## The mean nearest-neighbour distance, shear modulus, Poisson's ratio and elastic constant C12 of crystals that contain iridium

Using UPET 0.3.1 with PET-OMat-S, the mean nearest-neighbour distance, shear modulus, Poisson's ratio and elastic constant C12 were calculated for 9 crystals that contain iridium, and the results are gathered in the table.

| crystal | mean nearest-neighbour distance (Å) | shear modulus (GPa) | Poisson's ratio | C12 (GPa) |
|---|---|---|---|---|
| NiIrSi4 (P4/mmm) | 2.385 | 41.3 | 0.38 | 103.2 |
| Ni2Ir2SiGe (P4mm) | 2.357 | 68.2 | 0.36 | 185.3 |
| Ga3Co2Ir (P4/mmm) | 2.528 | 69.4 | 0.33 | 156.2 |
| Al3NiCuIr (P4mm) | 2.550 | 76.4 | 0.29 | 119.3 |
| TiAl5Ir (P4/mmm) | 2.600 | 64.2 | 0.27 | 56.6 |
| ZrIr3 (Cu3Au type) | 2.812 | 154.4 | 0.25 | 191.0 |
| Ti2IrSi2 (P4/mbm) | 2.473 | 106.3 | 0.25 | 156.1 |
| TaCo2Ir (P4/mmm) | 2.642 | 154.8 | 0.25 | 223.5 |
| MnFeNi3Ir3 (P-4m2) | 2.588 | 110.5 | 0.22 | 125.6 |

The highest elastic constant C12 in the table belongs to TaCo2Ir (223.5 GPa), and the lowest to TiAl5Ir (56.6 GPa). There is a general trend for the shear modulus to be higher where the elastic constant C12 is higher. Ni2Ir2SiGe does not fit this tendency: its elastic constant C12 is higher than that of MnFeNi3Ir3 (185.3 GPa against 125.6 GPa), yet its shear modulus is lower (68.2 GPa against 110.5 GPa).